The table lists maximum zone-centre phonon frequency without LO shift and density of states near the Fermi level for 12 crystals of space group P6/mmm. All values were obtained from r2SCAN calculations in the unnamed plane-wave code.

| crystal | max. phonon at Γ, no LO shift (cm⁻¹) | DOS within 0.2 eV of the Fermi level (states/eV per atom) |
|---|---|---|
| ThNi2H2 | 1028.5 | 0.517 |
| MoB2 | 867.4 | 0.477 |
| ZrB2 | 776.3 | 0.100 |
| YB2 | 603.5 | 0.288 |
| LaAg3B2 | 410.0 | 0.468 |
| LaAl2 | 336.2 | 0.513 |
| TaCu2 | 254.9 | 0.318 |
| LiPt5 | 247.2 | 0.627 |
| Zr | 156.9 | 0.866 |
| ThCd2 | 143.1 | 0.755 |
| LaCd2 | 133.0 | 0.728 |
| LaHg2 | 115.7 | 0.746 |

A higher maximum zone-centre phonon frequency without LO shift mostly goes with a lower density of states near the Fermi level, though not in every case. An exception is ThNi2H2, whose maximum zone-centre phonon frequency without LO shift of 1028.5 cm⁻¹ exceeds that of TaCu2 (254.9 cm⁻¹), yet whose density of states near the Fermi level (0.517 states/eV per atom) is higher than that of TaCu2 (0.318 states/eV per atom).